This entry collects density of states near the Fermi level and defect formation energy of 9 point defects in crystals that contain niobium. We calculated everything with r2SCAN, using GPAW.

| crystal | crystal structure | defect | DOS within 0.4 eV of the Fermi level (states/eV per atom) | defect formation energy (eV) |
|---|---|---|---|---|
| HfTi2NbSi8 | Pm | Ti vacancy (site 1 of 2), cell of 23 atoms | 0.232 | 2.50 |
| TaNbAl12Mo2 | Pmmm | Al vacancy (site 3 of 6), cell of 31 atoms | 0.246 | 1.18 |
| TaNbC2 | R-3m | Ta vacancy, cell of 27 atoms | 0.270 | 3.91 |
| TaNb2C3 | I4/mmm | C vacancy (next to 5 Nb and 1 Ta), cell of 29 atoms | 0.357 | 0.49 |
| Ta2NbVC4 | Pmm2 | Nb-on-C antisite (site 4 of 4), cell of 32 atoms | 0.378 | 4.91 |
| TiNbW2Si4 | Pmm2 | Ti-on-W antisite (next to 4 Nb, 6 Si and 2 W), cell of 32 atoms | 0.410 | -1.38 |
| Ti2TaNbSi4 | Pmmm | Ti vacancy (next to 8 Si and 4 Ta), cell of 31 atoms | 0.454 | 2.20 |
| NbRuO4 | Cmmm | Ru vacancy, cell of 23 atoms | 0.556 | 1.46 |
| Ti3NbC2 | Imm2 | Nb vacancy, cell of 23 atoms | 0.592 | 4.32 |

Of all crystals in the table, the Nb vacancy in Ti3NbC2 has the highest density of states near the Fermi level (0.592 states/eV per atom) and the Ti vacancy in HfTi2NbSi8 the lowest density of states near the Fermi level (0.232 states/eV per atom). We see no clear connection between defect formation energy and density of states near the Fermi level for these crystals. We treat the defects as neutral and give their energies for exchange of atoms with the pure elements.